### Computed values of maximum gap near the Fermi level and maximum atomic spin moment for point defects in crystals that contain oxygen

The maximum gap near the Fermi level and maximum atomic spin moment of 13 point defects in crystals that contain oxygen were calculated with r2SCAN+rVV10 by means of VASP. The values are reported in the table below. The geometries had been obtained in advance by relaxation with PBEsol.

```json
[
  {"crystal": "Al4Bi2O9", "crystal structure": "Pbam", "defect": "Bi vacancy, cell of 29 atoms", "max. gap near the Fermi level (eV)": 3.4, "max. spin moment of an atom (μB)": 0.483},
  {"crystal": "PaYO4", "crystal structure": "I4_1/amd", "defect": "Li interstitial, cell of 25 atoms", "max. gap near the Fermi level (eV)": 3.4, "max. spin moment of an atom (μB)": 0.273},
  {"crystal": "LiBO2", "crystal structure": "P2_1/c", "defect": "B vacancy, cell of 31 atoms", "max. gap near the Fermi level (eV)": 3.2, "max. spin moment of an atom (μB)": 0.481},
  {"crystal": "ScBO3", "crystal structure": "R-3c", "defect": "Ge-doped, cell of 40 atoms", "max. gap near the Fermi level (eV)": 2.7, "max. spin moment of an atom (μB)": 0.367},
  {"crystal": "LaYNb2O8", "crystal structure": "C2", "defect": "Mo-doped, cell of 24 atoms", "max. gap near the Fermi level (eV)": 2.5, "max. spin moment of an atom (μB)": 0.768},
  {"crystal": "La2Ti2SiO9", "crystal structure": "C2/m", "defect": "Ti vacancy (site 1 of 2), cell of 27 atoms", "max. gap near the Fermi level (eV)": 2.3, "max. spin moment of an atom (μB)": 0.618},
  {"crystal": "AlGaO3", "crystal structure": "P2_1", "defect": "16.7% N", "max. gap near the Fermi level (eV)": 2.2, "max. spin moment of an atom (μB)": 0.597},
  {"crystal": "NaV3O8", "crystal structure": "P2_1/m", "defect": "16.7% Hf", "max. gap near the Fermi level (eV)": 1.5, "max. spin moment of an atom (μB)": 0.573},
  {"crystal": "Cr2O3", "crystal structure": "R-3c", "defect": "H interstitial, cell of 41 atoms", "max. gap near the Fermi level (eV)": 1.4, "max. spin moment of an atom (μB)": 3.267},
  {"crystal": "NaRhO2", "crystal structure": "R-3m", "defect": "Pt-doped, +0.75% biaxial strain in the (0001) plane, cell of 28 atoms", "max. gap near the Fermi level (eV)": 1.3, "max. spin moment of an atom (μB)": 0.554},
  {"crystal": "GeSn3O8", "crystal structure": "Pmmm", "defect": "Sn vacancy (site 2 of 3), cell of 23 atoms", "max. gap near the Fermi level (eV)": 1.2, "max. spin moment of an atom (μB)": 0.528},
  {"crystal": "MoO3", "crystal structure": "–", "defect": "25% Ta, sheet", "max. gap near the Fermi level (eV)": 0.9, "max. spin moment of an atom (μB)": 0.630},
  {"crystal": "MnNiO3", "crystal structure": "R-3", "defect": "O vacancy, cell of 39 atoms", "max. gap near the Fermi level (eV)": 0.6, "max. spin moment of an atom (μB)": 3.408}
]
```

The maximum atomic spin moment tends to be smaller where the maximum gap near the Fermi level is larger. Comparison of Mo-doped LaYNb2O8 with the Sn vacancy in GeSn3O8 shows a departure from this pattern. The maximum gap near the Fermi level of Mo-doped LaYNb2O8 is larger (2.5 eV compared with 1.2 eV), whereas its maximum atomic spin moment is larger (0.768 μB compared with 0.528 μB).